This table gives mean nearest-neighbour distance, density of states near the Fermi level and band gap for 10 films with (10-10) faces that contain arsenic, all values calculated with PBEsol in VASP 6.6.1.

```
crystal             crystal structure                    film  mean nearest-neighbour distance (Å)  DOS within 0.2 eV of the Fermi level (states/eV per atom)  band gap (eV)
Ta2WAsN2(10-10)                     –  9 Å, As at the surface                                 2.15                                                      0.423           0.00
Pd2As(10-10)                    P-62m                   5.8 Å                                 2.50                                                      0.462           0.00
AlInAs2(10-10)                  P-3m1                  10.0 Å                                 2.64                                                      0.478           0.00
Zr3AsN2(10-10)                      –  8 Å, As at the surface                                 2.34                                                      0.490           0.00
Ta3Mo3As2N4(10-10)                  –  8 Å, As at the surface                                 2.21                                                      0.565           0.00
NiAs(10-10)                         –  9 Å, As at the surface                                 2.36                                                      0.684           0.00
Ni3As2P(10-10)                      –   9 Å, P at the surface                                 2.34                                                      0.694           0.00
Ni3SbAs2(10-10)                     –  9 Å, Sb at the surface                                 2.38                                                      0.701           0.00
Mo3AsC2(10-10)                      –  8 Å, As at the surface                                 2.19                                                      0.725           0.00
Ni3BiAs2(10-10)                     –  9 Å, Bi at the surface                                 2.39                                                      0.732           0.00
```

The table shows no clear relation between density of states near the Fermi level and mean nearest-neighbour distance. Ta2WAsN2(10-10) has the smallest mean nearest-neighbour distance (2.15 Å), and AlInAs2(10-10) the largest (2.64 Å).